We calculated the band gaps of 10 crystals of space group R3m. The method was GLLB-SC, and the runs were done in GPAW. The geometries were fixed in advance. They had been relaxed with r2SCAN. The mean atomic mass needs no calculation of this kind. You can read it off the formula.

| crystal | mean atomic mass (u) | band gap (eV) |
|---|---|---|
| GaAlP2 | 39.7 | 2.64 |
| TiSiC2 | 25.0 | 2.33 |
| HfGe2N4 | 54.3 | 2.10 |
| Ge2SnN4 | 45.7 | 2.00 |
| Tl3BiSe3 | 151.3 | 1.98 |
| MgHgS2 | 72.3 | 1.83 |
| GaAlAs2 | 61.6 | 1.55 |
| B2SbAs | 54.6 | 1.05 |
| Cd2TeSe | 107.8 | 0.76 |
| GaAlSb2 | 85.1 | 0.65 |

The band gap and the mean atomic mass tend to go opposite ways. A larger band gap usually comes with a lower mean atomic mass. There can be exceptions. Compare Tl3BiSe3 with B2SbAs. The band gap is 1.98 eV for Tl3BiSe3 and 1.05 eV for B2SbAs. The mean atomic mass is 151.3 u for Tl3BiSe3 and 54.6 u for B2SbAs. So here the trend breaks, since the mean atomic mass of Tl3BiSe3 is higher. Compare Ge2SnN4 and Tl3BiSe3. Their band gap is nearly the same, 2.00 eV and 1.98 eV. Their mean atomic mass is clearly different, 45.7 u and 151.3 u.